For 8 crystals of space group P3m1, the table gives the density and volume per atom. These are calculated values, obtained with r2SCAN+SOC in the unnamed plane-wave code. Unlike the other columns, the mean atomic mass needs no calculation of this kind, since the formula alone fixes it. Some of these crystals exist only on paper, and calculations like these do not show which of them can be made.

| crystal | mean atomic mass (u) | density (g/cm³) | volume per atom (Å³) |
|---|---|---|---|
| Si3Ge2C | 40.3 | 3.8 | 17.471 |
| Al3Ga2InSb6 | 88.8 | 4.9 | 30.160 |
| Zn2TeS | 72.6 | 5.0 | 23.961 |
| Cd5HgS6 | 79.6 | 5.2 | 25.441 |
| B2SbN | 39.3 | 5.4 | 12.067 |
| AlIn3PN3 | 55.6 | 5.6 | 16.360 |
| Nb2Mo2CN3 | 54.0 | 8.5 | 10.501 |
| WMo7N8 | 60.5 | 10.0 | 10.056 |

The volume per atom is largest for Al3Ga2InSb6, at 30.160 Å³, and smallest for WMo7N8, at 10.056 Å³. On the whole, the density is lower where the volume per atom is larger, although this is a tendency and not a strict rule. Cd5HgS6 and Si3Ge2C go against this. Although Cd5HgS6 has the larger volume per atom of the two (25.441 Å³ and 17.471 Å³), its density of 5.2 g/cm³ is higher than the 3.8 g/cm³ of Si3Ge2C. The mean atomic mass explains the result. For Cd5HgS6 it is 79.6 u, for Si3Ge2C only 40.3 u, and this difference outweighs the larger volume per atom of Cd5HgS6, so Cd5HgS6 is denser. Averaged over the 4 crystals that contain nitrogen, the volume per atom is 12.246 Å³, compared with 24.258 Å³ for the remaining crystals.